## Crystals that contain zinc: band gap, mean nearest-neighbour distance and Fermi velocity

We start with a table of 15 crystals that contain zinc. Its columns show the band gap, mean nearest-neighbour distance and Fermi velocity, each calculated with GPAW at the LDA level.

```
crystal               band gap (eV)  mean nearest-neighbour distance (Å)  mean Fermi velocity (×10⁵ m/s)
MgZnCd2 (Heusler)               0.0                               2.8597                            14.0
ZnAlGa (P4mm)                   0.0                               2.6520                            12.4
ZnAg (Fd-3m)                    0.0                               2.6762                            14.4
LuZn (CsCl type)                0.0                               2.9256                             3.7
Zn2PdRu (Pmm2)                  0.0                               2.5836                             3.7
Zn2Pb (antifluorite)            0.0                               2.7721                            11.0
ZnAl (CsCl type)                0.0                               2.6928                            16.7
ZnSe2 (CdI2 type)               0.0                               2.5389                             7.1
YZn (rock salt)                 0.0                               2.8735                             3.3
ZnFeO2 (P-6m2)                  0.0                               1.9521                             1.8
ZnCu2Ge (Heusler)               0.0                               2.5516                             8.7
ZnCu (R-3m)                     0.0                               2.5406                            11.5
MgZnAg2 (Heusler)               0.0                               2.7218                            13.5
YZn (R-3m)                      0.0                               2.9417                             3.3
ZnCu (CsCl type)                0.0                               2.4867                            13.7
```

The mean nearest-neighbour distance ranges from 1.9521 Å for ZnFeO2 up to 2.9417 Å for YZn (R-3m). There is no clear link between the Fermi velocity and the mean nearest-neighbour distance among these crystals.